Tblite 0.8.0 was used to compute the change in volume per atom and distance to the site's neighbours of 14 arsenic-doped crystals with GFN1-xTB. The table collects the results.

```
crystal	crystal structure	defect	change in volume (%)	mean distance to neighbours (Å)
W2Se3S	P3m1	As-doped, cell of 24 atoms	-2.04	2.5265
Si3Ge2Sn	P3m1	As-doped, cell of 24 atoms	-0.33	2.5388
Si7Sn	Pmm2	As-doped, cell of 32 atoms	-1.47	2.4925
AlP	zinc blende	As-doped, cell of 32 atoms	-0.09	2.4606
Ge7Sn	Pmm2	As-doped, cell of 32 atoms	-0.89	2.5532
Al5GaP6	Pm	As-doped, cell of 24 atoms	-0.13	2.4508
Si3C	P-4m2	As-doped, +1.2% biaxial strain in the (001) plane, cell of 32 atoms	-0.51	2.3699
Si3Ge3C2	R3m	As-doped, cell of 32 atoms	0.71	2.4383
Si4PbC5	P3m1	As-doped, cell of 30 atoms	4.23	2.3020
Si2Sn	F222	As-doped, +1.6% biaxial strain in the (110) plane, cell of 30 atoms	-0.03	2.4872
SiGe2	P3m1	As-doped, +4.5% biaxial strain in the (0001) plane, cell of 24 atoms	-0.95	2.5741
Si11Sn	Cm	As-doped, cell of 36 atoms	-0.52	2.5663
MoSeS	P-6m2	As-doped, cell of 24 atoms	-2.93	2.6154
AlGaIn4P6	P3m1	As-doped, cell of 36 atoms	-0.04	2.5083
```

As-doped Si4PbC5 has the largest change in volume per atom in the table, at 4.23 %. As-doped MoSeS has the smallest, at -2.93 %. In most cases, the crystal with the larger change in volume per atom has the smaller distance to the site's neighbours.

As-doped Si2Sn and As-doped Si3C go against the trend. The change in volume per atom is -0.03 % for As-doped Si2Sn and -0.51 % for As-doped Si3C. But the distance to the site's neighbours is 2.4872 Å for As-doped Si2Sn and 2.3699 Å for As-doped Si3C, so it is larger for As-doped Si2Sn. As-doped Si3Ge2Sn breaks the pattern too when set beside As-doped Si7Sn. It has the larger change in volume per atom of the two, -0.33 % against -1.47 %. Its distance to the site's neighbours of 2.5388 Å is still larger than the 2.4925 Å found for As-doped Si7Sn. 3 crystals in the table contain carbon. Their mean change in volume per atom is 1.48 %. For the rest, it is -0.86 %.